For 14 point defects in crystals that contain sulfur, change in volume per atom and distance to the site's neighbours were computed at the PET-OMat-S level using UPET 0.3.1 and are summarized in the table.

| crystal | crystal structure | defect | change in volume (%) | mean distance to neighbours (Å) |
|---|---|---|---|---|
| In2FeS4 | spinel | Br-doped, cell of 28 atoms | 1.758 | 2.524 |
| Y4Sb2S3 | P-6m2 | 16.7% Ge | −0.712 | 2.966 |
| CdS | I4/mmm | In-doped, +3% biaxial strain in the (001) plane, cell of 32 atoms | 0.005 | 2.702 |
| ZnS | R3m | 5% C | −1.776 | 2.035 |
| Ag3SBr | R3 | 14.3% Se | 0.099 | 2.745 |
| Hf2S | P6_3/mmc | Cl-doped, cell of 24 atoms | 0.055 | 2.688 |
| LiCo2S2O2 | Cm | 25% P | 11.182 | 2.277 |
| Zn7TeSe2S4 | R3m | Ga-doped, cell of 42 atoms | 0.694 | 2.475 |
| Al2HgS4 | P-42m | 6.25% Cl | 1.647 | 2.634 |
| MnCu2SnS4 | I-42m | 12.5% Br | 5.127 | 2.791 |
| CuAsS | Pnma | 12.5% Zn | 1.436 | 2.406 |
| Ag4SeS | Amm2 | Sb-doped, cell of 24 atoms | 1.727 | 2.741 |
| MgZnSeS | P3m1 | Cl-doped, cell of 48 atoms | 0.845 | 2.682 |
| ReMoTe2S2 | Imm2 | 25% As | 0.684 | 2.504 |

The change in volume per atom of LiCo2S2O2 with 25% P, 11.182 %, is the maximum of the set. The minimum, −1.776 %, belongs to ZnS with 5% C. The data give no consistent trend linking distance to the site's neighbours to change in volume per atom.